### Calculated minimum direct gap and volume per atom of crystals that contain iodine

The table below lists the minimum direct gap and volume per atom of 8 crystals that contain iodine, all calculated at the rVV10 level with the unnamed plane-wave code.

| crystal | structure | minimum direct gap (eV) | volume per atom (Å³) |
|---|---|---|---|
| BaI2 | R-3m | 3.36 | 49.77 |
| CdI2 | R-3m | 2.06 | 36.55 |
| PbI2 | P6_3mc | 1.98 | 42.81 |
| MgI2 | P4_2/nmc | 2.94 | 39.79 |
| BiI | C2/m | 0.42 | 41.23 |
| SbTeI | P3m1 | 0.73 | 37.26 |
| CdI2 | P3m1 | 2.08 | 36.53 |
| H3CI | P2_1/c | 3.16 | 15.71 |

The minimum direct gap ranges from 0.42 eV for BiI to 3.36 eV for BaI2. The volume per atom does not appear to follow the minimum direct gap in any consistent way here.